Computed densities of states near the Fermi level for crystals of space group P-6m2

The table reports densities of states near the Fermi level for 6 crystals of space group P-6m2. These values were not measured but calculated, with LDA+SOC in GPAW. Prior to these calculations, the structures were relaxed with r2SCAN+D3(BJ). The column of mean atomic masses is given by the formula of each crystal rather than by the calculations.

| crystal | mean atomic mass (u) | DOS within 0.2 eV of the Fermi level (states/eV per atom) |
|---|---|---|
| NbGaTe2Se2 | 96 | 1.096 |
| NbAlTe2Se2 | 89 | 1.084 |
| NbInTe2Se2 | 103 | 1.134 |
| NbReSe2S2 | 84 | 0.759 |
| ScNbTe2Se2 | 92 | 1.010 |
| ZnAl2GeO6 | 29 | 0.073 |

The highest density of states near the Fermi level in the table is found for NbInTe2Se2 (1.134 states/eV per atom), and the lowest density of states near the Fermi level for ZnAl2GeO6 (0.073 states/eV per atom). A broad positive relation between density of states near the Fermi level and mean atomic mass is seen: the crystals with a higher density of states near the Fermi level mostly show a higher mean atomic mass. An exception to this tendency is provided by NbAlTe2Se2 and ScNbTe2Se2: NbAlTe2Se2 has the higher density of states near the Fermi level of the two (1.084 states/eV per atom against 1.010 states/eV per atom), yet its mean atomic mass (89 u) is lower than that of ScNbTe2Se2 (92 u). Along the series NbAlTe2Se2 1.084 states/eV per atom, NbGaTe2Se2 1.096 states/eV per atom, NbInTe2Se2 1.134 states/eV per atom, in which one element is replaced by the next member of its group, the density of states near the Fermi level rises at each step.